I computed bulk modulus and density for 8 crystals with the zinc-blende structure with PBEsol+D3, using GPAW 26.7.0. The results are in the table.

| crystal | bulk modulus (GPa) | density (g/cm³) |
|---|---|---|
| SiC | 225 | 3.23 |
| BeSe | 82 | 4.39 |
| ZnO | 145 | 5.80 |
| GeC | 195 | 5.89 |
| SnC | 141 | 6.91 |
| GaAs | 74 | 5.31 |
| InN | 141 | 7.02 |
| GaP | 90 | 4.12 |

There is no obvious link between the bulk modulus and the density in these data. SiC 3.23 g/cm³, GeC 5.89 g/cm³, SnC 6.91 g/cm³: one element moves down the periodic table, and the density goes up at each step.